### Elastic constant C11, Poisson's ratio and transverse speed of sound of crystals of space group R-3m

The table lists the elastic constant C11, Poisson's ratio and transverse speed of sound of 17 crystals of space group R-3m, calculated with PET-OMat-S in UPET 0.3.1. The column of mean atomic mass is taken from the formula alone.

```json
[
  {"crystal": "BeSnSe2", "mean atomic mass (u)": 71.42, "C11 (GPa)": 72, "Poisson's ratio": 0.39, "transverse speed of sound (km/s)": 1.590},
  {"crystal": "HfNbSi2", "mean atomic mass (u)": 81.89, "C11 (GPa)": 189, "Poisson's ratio": 0.36, "transverse speed of sound (km/s)": 2.293},
  {"crystal": "Ti3Co4Pt", "mean atomic mass (u)": 71.80, "C11 (GPa)": 288, "Poisson's ratio": 0.36, "transverse speed of sound (km/s)": 2.460},
  {"crystal": "AuIrSe2", "mean atomic mass (u)": 136.78, "C11 (GPa)": 127, "Poisson's ratio": 0.36, "transverse speed of sound (km/s)": 1.695},
  {"crystal": "Hf3Mo2N5", "mean atomic mass (u)": 79.74, "C11 (GPa)": 383, "Poisson's ratio": 0.35, "transverse speed of sound (km/s)": 2.765},
  {"crystal": "Nb2Cu3Ag", "mean atomic mass (u)": 80.72, "C11 (GPa)": 211, "Poisson's ratio": 0.34, "transverse speed of sound (km/s)": 2.425},
  {"crystal": "Co3RuSi8", "mean atomic mass (u)": 41.88, "C11 (GPa)": 230, "Poisson's ratio": 0.33, "transverse speed of sound (km/s)": 3.412},
  {"crystal": "YbMnO2", "mean atomic mass (u)": 65.00, "C11 (GPa)": 207, "Poisson's ratio": 0.32, "transverse speed of sound (km/s)": 2.303},
  {"crystal": "MgAl3Si8", "mean atomic mass (u)": 27.49, "C11 (GPa)": 122, "Poisson's ratio": 0.31, "transverse speed of sound (km/s)": 3.401},
  {"crystal": "CuPTe2", "mean atomic mass (u)": 87.43, "C11 (GPa)": 112, "Poisson's ratio": 0.31, "transverse speed of sound (km/s)": 2.116},
  {"crystal": "Sn2SeS", "mean atomic mass (u)": 87.11, "C11 (GPa)": 81, "Poisson's ratio": 0.30, "transverse speed of sound (km/s)": 2.037},
  {"crystal": "SnPbSe2", "mean atomic mass (u)": 120.96, "C11 (GPa)": 75, "Poisson's ratio": 0.29, "transverse speed of sound (km/s)": 1.819},
  {"crystal": "Li2GaNi3", "mean atomic mass (u)": 43.28, "C11 (GPa)": 162, "Poisson's ratio": 0.28, "transverse speed of sound (km/s)": 2.961},
  {"crystal": "Mn2Ni3O5", "mean atomic mass (u)": 36.60, "C11 (GPa)": 283, "Poisson's ratio": 0.28, "transverse speed of sound (km/s)": 3.753},
  {"crystal": "Ti2SiC", "mean atomic mass (u)": 33.96, "C11 (GPa)": 281, "Poisson's ratio": 0.28, "transverse speed of sound (km/s)": 4.362},
  {"crystal": "ZrSn3S8", "mean atomic mass (u)": 58.65, "C11 (GPa)": 74, "Poisson's ratio": 0.24, "transverse speed of sound (km/s)": 2.395},
  {"crystal": "LuNbC2", "mean atomic mass (u)": 72.97, "C11 (GPa)": 407, "Poisson's ratio": 0.21, "transverse speed of sound (km/s)": 3.996}
]
```

The transverse speed of sound ranges from 1.590 km/s for BeSnSe2 to 4.362 km/s for Ti2SiC. Broadly, elastic constant C11 and transverse speed of sound rise together, so a higher elastic constant C11 usually means a higher transverse speed of sound.

The trend fails for AuIrSe2 against ZrSn3S8. With the higher elastic constant C11 (127 GPa against 74 GPa), AuIrSe2 has the lower transverse speed of sound (1.695 km/s against 2.395 km/s). A further exception concerns Nb2Cu3Ag and MgAl3Si8. Although the elastic constant C11 of Nb2Cu3Ag is higher (211 GPa against 122 GPa), its transverse speed of sound is lower (2.425 km/s against 3.401 km/s). The 4 crystals that contain selenium average 1.785 km/s in transverse speed of sound, the others 2.972 km/s. Ti3Co4Pt and Mn2Ni3O5 almost match in elastic constant C11 (288 GPa against 283 GPa). Their transverse speeds of sound, 2.460 km/s and 3.753 km/s, do not.